**Calculated mean nearest-neighbour distance and density of states near the Fermi level of films that contain titanium**

The following 10 films that contain titanium were calculated with PBEsol, using Quantum ESPRESSO 7.5. For each crystal the table shows the mean nearest-neighbour distance and density of states near the Fermi level.

```
crystal	crystal structure	film	mean nearest-neighbour distance (Å)	DOS within 0.2 eV of the Fermi level (states/eV per atom)
TiVO4(100)	Cmmm	12.9 Å	1.8324	0.29
Hf2Ti2C3N(11-20)	R-3m	6.3 Å	2.0499	0.40
TiB2(11-20)	P6/mmm	7.5 Å	1.9209	0.45
ZrTiN2(110)	P4/mmm	4.4 Å	2.1074	0.52
TiNbCN(11-20)	P3m1	5.9 Å	2.0287	0.56
TiO(100)	C2/m	12.3 Å	2.0206	0.61
HfTiN2(11-20)	P-6m2	6.1 Å	2.0312	0.66
HfTiN(010)	Cmmm	11.2 Å	2.1136	0.82
TiW3(010)	Cmmm	6.7 Å	2.6855	1.13
Ti2Ni(111)	–	10 Å, Ti at the surface	2.4833	1.72
```

The density of states near the Fermi level ranges from 0.29 states/eV per atom for TiVO4(100) to 1.72 states/eV per atom for Ti2Ni(111). Crystals with a higher density of states near the Fermi level mostly have a larger mean nearest-neighbour distance as well, though this is a tendency and not a strict rule. Compare TiO(100) with Hf2Ti2C3N(11-20). Although TiO(100) has the higher density of states near the Fermi level (0.61 states/eV per atom versus 0.40 states/eV per atom), its mean nearest-neighbour distance of 2.0206 Å is smaller than the 2.0499 Å of Hf2Ti2C3N(11-20). The same kind of deviation appears when HfTiN2(11-20) is compared with ZrTiN2(110). The density of states near the Fermi level is higher for HfTiN2(11-20) than for ZrTiN2(110), at 0.66 states/eV per atom and 0.52 states/eV per atom respectively, whereas the mean nearest-neighbour distance is smaller for HfTiN2(11-20) than for ZrTiN2(110), at 2.0312 Å against 2.1074 Å.